**Crystals of space group P-3m1 that contain carbon and their calculated formation energy and density of states near the Fermi level**

Listed below are the formation energy and density of states near the Fermi level of 8 crystals of space group P-3m1 that contain carbon, as calculated using WC and the GPAW code.

| crystal | formation energy (eV/atom) | DOS within 0.2 eV of the Fermi level (states/eV per atom) |
|---|---|---|
| Nb2VC3 | -0.5647 | 0.426 |
| Zr2VC3 | -0.7185 | 0.407 |
| Ta2VC3 | -0.5845 | 0.400 |
| Ti2VC3 | -0.7816 | 0.339 |
| Ti2NbC3 | -0.8496 | 0.278 |
| Ti2TaC3 | -0.8738 | 0.258 |
| ZrTi2C3 | -0.8745 | 0.152 |
| HfTi2C3 | -0.8996 | 0.149 |

Of all entries, Nb2VC3 shows the highest density of states near the Fermi level, 0.426 states/eV per atom, and HfTi2C3 the lowest, 0.149 states/eV per atom. In general, a higher density of states near the Fermi level is accompanied by a higher formation energy.

Not all crystals follow this pattern. The density of states near the Fermi level is higher for Zr2VC3 (0.407 states/eV per atom) than for Ta2VC3 (0.400 states/eV per atom), whereas the formation energy of Zr2VC3 (-0.7185 eV/atom) is lower than that of Ta2VC3 (-0.5845 eV/atom). In the series Ti2VC3 0.339 states/eV per atom, Ti2NbC3 0.278 states/eV per atom, Ti2TaC3 0.258 states/eV per atom, the density of states near the Fermi level decreases consistently as one element moves down its group.